Data: mean nearest-neighbour distance and formation energy of crystals of space group P3m1

Calculated mean nearest-neighbour distance and formation energy of 9 crystals of space group P3m1 are given below. Method: rVV10. Program: VASP. The mean atomic mass is not a calculated result. It follows from the formula.

| crystal | mean atomic mass (u) | mean nearest-neighbour distance (Å) | formation energy (eV/atom) |
|---|---|---|---|
| W4Te5S3 | 122 | 2.619 | −0.25 |
| Si4Se7S | 58 | 2.464 | −0.26 |
| Bi8TeSe3 | 170 | 3.095 | −0.14 |
| ScGaGe2Se5 | 73 | 2.711 | −0.67 |
| GeSn5C4 | 71 | 2.275 | 0.76 |
| Re3WTe4S4 | 115 | 2.605 | −0.11 |
| ZrNb2VN4 | 48 | 2.204 | −1.18 |
| ScGaGe2Te5 | 100 | 2.874 | −0.40 |
| ScGaGe2S5 | 47 | 2.583 | −0.88 |

Bi8TeSe3 has the largest mean nearest-neighbour distance in the table (3.095 Å), ZrNb2VN4 the smallest (2.204 Å). Mean atomic mass and mean nearest-neighbour distance tend to rise together: where mean atomic mass is higher, mean nearest-neighbour distance is mostly larger. Against the tendency: mean atomic mass 122 u for W4Te5S3 and 100 u for ScGaGe2Te5, mean nearest-neighbour distance 2.619 Å and 2.874 Å. The mean nearest-neighbour distance of W4Te5S3 is thus smaller despite its higher mean atomic mass. Likewise, GeSn5C4 has a higher mean atomic mass than ScGaGe2S5 (71 u against 47 u) and still a smaller mean nearest-neighbour distance (2.275 Å against 2.583 Å). Down one group, with the other element fixed, the mean nearest-neighbour distance increases step by step: ScGaGe2S5 2.583 Å, ScGaGe2Se5 2.711 Å, ScGaGe2Te5 2.874 Å.